### Worked example on films with (010) faces that contain silicon: work function and density of states near the Fermi level

Using CP2K with PBE, the work function and density of states near the Fermi level were calculated for each of 11 films with (010) faces that contain silicon, and the table records the results. We took the crystal structures as previously relaxed with PBEsol.

```
crystal        crystal structure    film  work function (eV)  DOS within 0.2 eV of the Fermi level (states/eV per atom)
ZrHfSi2(010)              Pmc2_1   5.2 Å                 4.1                                                      0.984
Ti2AlSi3(010)               Amm2   3.6 Å                 4.5                                                      0.948
WSiGe(010)                  Pmmn   8.0 Å                 4.5                                                      0.689
TiTaSi4(010)                Amm2   5.3 Å                 4.7                                                      0.627
ZrSi(010)                   Pnma   3.8 Å                 4.0                                                      0.593
HfTiSi2(010)              P2_1/m   5.5 Å                 4.0                                                      0.505
Ni2SiGe(010)              Pmc2_1  11.3 Å                 4.3                                                      0.488
ZrTiSi2(010)              Pmn2_1  20.1 Å                 2.5                                                      0.460
Hf2SiSn(010)              P2_1/m   5.9 Å                 4.0                                                      0.430
WMo3Si8(010)                Immm  11.7 Å                 4.5                                                      0.335
NiPt5Si3(010)               Amm2  22.5 Å                 5.2                                                      0.238
```

The work function was largest for NiPt5Si3(010) and smallest for ZrTiSi2(010), with values of 5.2 eV and 2.5 eV. Comparing the columns for work function and density of states near the Fermi level revealed no clear tendency in either direction. Averaged over the 3 crystals that contain zirconium, the work function was 3.5 eV. The remaining crystals averaged 4.5 eV.